## Crystals of space group Amm2 that contain phosphorus: minimum optical phonon frequency, density and volume per atom

The table lists the minimum optical phonon frequency, density and volume per atom of 11 crystals of space group Amm2 that contain phosphorus. All values were calculated with GFN1-xTB in tblite.

```
crystal     min. optical phonon at Γ (cm⁻¹)  density (g/cm³)  volume per atom (Å³)
Al2Ga2SbP3                            30.99              3.7                22.883
Al8As5P3                              56.18              3.3                21.506
In4SbAs2P                            -40.16              5.4                29.152
In4SbAsP2                            -29.06              5.2                28.646
Al4BiP3                              -52.95              3.4                24.860
Al4SbP3                               28.00              3.0                22.073
Al4AsP3                               68.91              2.7                21.445
Ga4SbAsP2                             35.33              4.6                24.333
In8As5P3                              14.81              5.2                27.455
B4AsP2N                              165.70              3.7                10.761
Ga3InP4                               53.15              4.0                23.164
```

The volume per atom tends to fall as the minimum optical phonon frequency rises. An exception is In4SbAsP2. Its minimum optical phonon frequency is higher than that of Al4BiP3 (-29.06 cm⁻¹ against -52.95 cm⁻¹), but its volume per atom is larger: 28.646 Å³ against 24.860 Å³. A negative entry in the phonon table marks an imaginary frequency. The corresponding structure is therefore not stable in the form shown.